For 12 crystals that contain bromine, we calculated the volume per atom, density and formation energy with PET-OMAD-S+D3(BJ), using UPET, and collect the results here. No calculation is needed for the mean atomic mass, which the formula fixes.

| crystal | structure | volume per atom (Å³) | density (g/cm³) | mean atomic mass (u) | formation energy (eV/atom) |
|---|---|---|---|---|---|
| ScNbP2Br2 | Pm | 21.5 | 4.623 | 60 | -0.91 |
| CsPbBr3 | Pnma | 34.3 | 5.619 | 116 | -1.54 |
| Cs2Pb2Br3Cl3 | Fmmm | 36.5 | 4.667 | 103 | -1.54 |
| Cs2Pb2BrCl5 | I4/mmm | 35.0 | 4.449 | 94 | -1.59 |
| Mg2BrCl3 | P-6m2 | 25.6 | 2.539 | 39 | -1.71 |
| NaBr | rock salt | 24.5 | 3.485 | 51 | -1.80 |
| LiBr | rock salt | 18.7 | 3.861 | 43 | -1.80 |
| K2IBr | C2/m | 36.2 | 3.267 | 71 | -1.87 |
| K4I2BrCl | Cm | 35.1 | 3.112 | 66 | -1.89 |
| Na3BrCl2 | P-3m1 | 22.1 | 2.758 | 37 | -1.89 |
| Sr2IBr3 | P-6m2 | 45.7 | 3.279 | 90 | -2.07 |
| Ca2BrCl3 | P-6m2 | 33.1 | 2.228 | 44 | -2.28 |

On the whole, entries whose density is higher also show a higher formation energy. Sr2IBr3 runs against this trend: its density is higher than that of Mg2BrCl3 (3.279 g/cm³ against 2.539 g/cm³), yet its formation energy, at -2.07 eV/atom, is lower than the -1.71 eV/atom of Mg2BrCl3. The highest formation energy in the table belongs to ScNbP2Br2 (-0.91 eV/atom), the lowest to Ca2BrCl3 (-2.28 eV/atom).